Listed below are 15 crystals of space group P4/mmm that contain nitrogen with their elastic constant C11 and elastic constant C13, calculated in UPET 0.3.1 at the PET-OMat-S level. The mean atomic mass is taken from the formula, not calculated.

```
crystal    C11 (GPa)  mean atomic mass (u)  C13 (GPa)
BaNa2NCl          60                  46.6      12.42
CsZn4AsN2        132                  62.2      22.04
GdYN2            294                  68.5      75.82
Ti2PN            302                  35.2      88.11
Hf2CN            473                  95.7     105.75
ScTiN2           430                  30.2     113.23
YIn7N8           289                  62.8     114.14
GaInN2           339                  53.1     125.81
GaCo2NiN         346                  52.1     128.04
HfTiN2           443                  63.6     130.06
CrMoN2           329                  44.0     134.87
InAlN2           378                  42.5     135.87
TiNb2N3          421                  45.9     140.37
Ti3NbN4          455                  36.6     141.76
GaAlN2           480                  31.2     149.27
```

In most cases, a higher elastic constant C13 goes with a higher elastic constant C11. CrMoN2 and Hf2CN depart from this tendency. The elastic constant C13 of CrMoN2 is higher (134.87 GPa against 105.75 GPa), but its elastic constant C11 is lower (329 GPa against 473 GPa). Of all entries, GaAlN2 has the highest elastic constant C11 (480 GPa) and BaNa2NCl the lowest elastic constant C11 (60 GPa).